Each row of the table is one of 19 aluminium-doped crystals that contain oxygen, and the columns give the substitution energy and distance to the site's neighbours. These numbers were not measured but calculated, with PBE in VASP 6.6.1.

```
crystal     crystal structure                             defect  substitution energy (eV)  mean distance to neighbours (Å)
Mg2SiGeO6                  R3         Al-doped, cell of 40 atoms                       1.7                           1.9249
MgZn3O4                 I-42m         Al-doped, cell of 32 atoms                      −2.7                           1.8149
MgSiO3                    R32         Al-doped, cell of 40 atoms                       1.0                           1.9323
TiGeO4                   Pnc2         Al-doped, cell of 24 atoms                       2.6                           1.9356
GaInO3                     Cm         Al-doped, cell of 30 atoms                      −2.6                           1.8338
Si3GeO8                  Cmmm         Al-doped, cell of 24 atoms                       0.7                           1.8857
Zr2SiSnO8               I-4m2         Al-doped, cell of 48 atoms                       2.3                           1.7651
Mg2Zn3O5                  R3m         Al-doped, cell of 30 atoms                      −2.5                           1.8178
MgZn3Cd2O6               P3m1         Al-doped, cell of 36 atoms                      −3.6                           1.7953
MgZn3CdO5                 R3m         Al-doped, cell of 40 atoms                      −4.4                           1.8039
MgZn2O3                  P3m1         Al-doped, cell of 36 atoms                      −2.7                           1.8171
ZrHfSi2O8               I-4m2         Al-doped, cell of 36 atoms                       2.6                           1.7416
HgSO4                       –  Al-doped, sheet, cell of 24 atoms                      −5.5                           1.7730
Si2N2O                 Cmc2_1         Al-doped, cell of 30 atoms                       1.6                           1.8244
MnSiO4                   Cmmm         Al-doped, cell of 36 atoms                      −2.2                           1.8921
In2CdO4                spinel         Al-doped, cell of 28 atoms                      −3.1                           1.9914
SiGeO4               P2_12_12         Al-doped, cell of 24 atoms                      −2.2                           1.9027
Rh3IrO8                  C2/m         Al-doped, cell of 24 atoms                      −4.9                           1.9293
ZnO                 rock salt         Al-doped, cell of 32 atoms                      −2.6                           1.9811
```

If we compare the substitution energy with the distance to the site's neighbours, no clear pattern appears. Knowing one of them here does not tell us much about the other.